Results for crystals of space group Pm that contain carbon: density and formation energy

We calculate the density and formation energy of 13 crystals of space group Pm that contain carbon with PET-MAD-S 1.6, using UPET, and collect the values in the table below. The column for mean atomic mass comes from the formula alone and not from the calculations.

```
crystal      mean atomic mass (u)  density (g/cm³)  formation energy (eV/atom)
ZrHf3C2N2                   84.84             11.5                     -1.6006
Zr2CN                       52.12              6.9                     -1.4238
Si5Ge2C                     37.21              3.4                      0.2598
ZnHgSi2B4C2                 38.94              4.9                      0.3858
Si2Ge3C3                    38.76              4.7                      0.4401
Si4GeC                      32.83              3.3                      0.4756
Si5C7                       18.71              3.3                      0.4848
Si11C5                      23.06              2.7                      0.5153
Si2C                        22.73              2.8                      0.5234
Si2Sn3C3                    56.04              5.5                      0.5905
Si5Ge3C4                    33.86              4.1                      0.5990
Si5Sn3C4                    45.38              4.7                      0.6211
Si2Pb3C3                    89.23              6.8                      0.7821
```

The formation energy ranges from -1.6006 eV/atom for ZrHf3C2N2 to 0.7821 eV/atom for Si2Pb3C3. In this table, the density does not follow the formation energy in any clear way.